Here you find 8 single layers with their mean nearest-neighbour distance and band gap, each calculated with PBE in VASP.

| crystal | mean nearest-neighbour distance (Å) | band gap (eV) |
|---|---|---|
| GaAlN2 | 1.82 | 2.62 |
| W2MoTe3S3 | 2.53 | 1.12 |
| ZrW2Se3S3 | 2.50 | 0.36 |
| HfTiTe4 | 2.82 | 0.00 |
| Y3Se4 | 2.82 | 0.00 |
| Hf4Te2SeS5 | 2.61 | 0.00 |
| MnAlBiTe4 | 2.89 | 0.00 |
| Ta2PdTeSe2S3 | 2.48 | 0.00 |

Of all entries, MnAlBiTe4 shows the largest mean nearest-neighbour distance (2.89 Å) and GaAlN2 the smallest (1.82 Å). As the mean nearest-neighbour distance rises, the band gap tends to fall. Compare W2MoTe3S3 and Ta2PdTeSe2S3: the mean nearest-neighbour distance is 2.53 Å for W2MoTe3S3 and 2.48 Å for Ta2PdTeSe2S3, while the band gap is 1.12 eV and 0.00 eV. So W2MoTe3S3 has the larger mean nearest-neighbour distance but a larger band gap.